Calculated with PET-OMat-S in UPET, the elastic constant C11, shear modulus and bulk modulus of 9 crystals that contain cobalt are collected in the table below.

| crystal | structure | C11 (GPa) | shear modulus (GPa) | bulk modulus (GPa) |
|---|---|---|---|---|
| CoIrRu | P3m1 | 505.18 | 160.34 | 250 |
| NbCo3 | Cu3Au type | 291.47 | 109.03 | 200 |
| Co3Rh | Cu3Au type | 181.81 | 86.54 | 119 |
| AlCo2Mo | Heusler | 189.85 | 43.91 | 179 |
| Co2RuSi6 | I4/mmm | 218.95 | 57.75 | 158 |
| NbCo6Si2Ge4 | P-6m2 | 299.86 | 105.82 | 181 |
| CoNiSi2Ge2 | R3m | 184.73 | 36.23 | 137 |
| Fe2CoNi2 | R3m | 278.13 | 60.53 | 164 |
| MnCoNi3Pd3 | P4mm | 215.76 | 72.78 | 153 |

Where the elastic constant C11 is higher, the bulk modulus is usually higher too. Co2RuSi6 and AlCo2Mo run against this tendency: Co2RuSi6 has the higher elastic constant C11 (218.95 GPa against 189.85 GPa), yet its bulk modulus is lower, 158 GPa against 179 GPa. The highest bulk modulus in the table belongs to CoIrRu, at 250 GPa, and the lowest to Co3Rh, at 119 GPa.